**Point defects in crystals that contain tellurium, with maximum atomic spin moment and gap between filled and empty levels**

Listed: maximum atomic spin moment and gap between filled and empty levels of 6 point defects in crystals that contain tellurium, computed with r2SCAN in the unnamed plane-wave code. A separate rVV10 relaxation preceded these calculations.

```
crystal      crystal structure                                      defect  max. spin moment of an atom (μB)  gap between filled and empty levels (eV)
Sc2Ge2Te5                P-3m1            H interstitial, cell of 37 atoms                               0.7                                     0.684
WMo3Te8                  P-6m2  Te vacancy (site 4 of 4), cell of 35 atoms                               0.6                                     0.624
WMo3Te7Se                 P3m1  Te vacancy (site 1 of 7), cell of 35 atoms                               0.6                                     0.508
MoTeSe                   P-6m2                  Br-doped, cell of 24 atoms                               0.5                                     0.223
Zr4Te3Se3S2               P3m1                   I-doped, cell of 36 atoms                               0.1                                     0.000
Zr2TeSe2S                 P3m1                  Ta-doped, cell of 24 atoms                               0.3                                     0.000
```

Where the maximum atomic spin moment is larger, the gap between filled and empty levels is usually larger as well.